The density and volume per atom of 10 crystals that contain antimony were calculated with PBEsol in GPAW and are gathered in the table that follows.

| crystal | structure | density (g/cm³) | volume per atom (Å³) |
|---|---|---|---|
| Na3SbS4 | I-43m | 2.955 | 22.402 |
| Al2SbP | R3m | 3.495 | 24.555 |
| CuSbS2 | R3m | 4.864 | 21.288 |
| Ba2AuSbS4 | Pmmm | 5.354 | 27.976 |
| AlGaB2Sb4 | Pmm2 | 5.481 | 22.926 |
| GaIn2SbAs2 | Imm2 | 5.592 | 28.259 |
| In2SbAs | I-42d | 5.688 | 31.117 |
| GeSnSb2Te5 | P1 | 6.399 | 30.932 |
| In2Cu3Sb | Amm2 | 8.329 | 18.012 |
| MnAuSb | half-Heusler | 9.709 | 21.303 |

No consistent pattern links the volume per atom to the density among these crystals. Density equals mean atomic mass over volume per atom. If the mass is given in u and the volume in Å³, a factor of 1.6605 converts the ratio to g/cm³.